Below are lattice parameter a and band gap of 9 crystals of space group P6_3mc that contain sulfur. None of the values is measured. They were computed in SIESTA 5.4.2 with LDA.

| crystal | a (Å) | band gap (eV) |
|---|---|---|
| CdZnS2 | 3.909 | 1.444 |
| VSeS | 3.202 | 0.000 |
| NbSeS | 3.350 | 0.000 |
| BeHgS2 | 3.674 | 0.803 |
| CuS | 3.581 | 0.000 |
| MgS | 3.994 | 3.350 |
| NbS2 | 3.301 | 0.000 |
| CdHgS2 | 4.121 | 0.296 |
| TaSeS | 3.337 | 0.000 |

At the top of the lattice parameter a range is CdHgS2, with 4.121 Å. At the bottom is VSeS, with 3.202 Å. The lattice parameter a and the band gap tend to rise together. Crystals with a larger lattice parameter a mostly have a larger band gap. Compare CdHgS2 with CdZnS2. The lattice parameter a of CdHgS2 is larger, at 4.121 Å against 3.909 Å. The band gap of CdHgS2 is smaller, at 0.296 eV against 1.444 eV. This breaks the trend.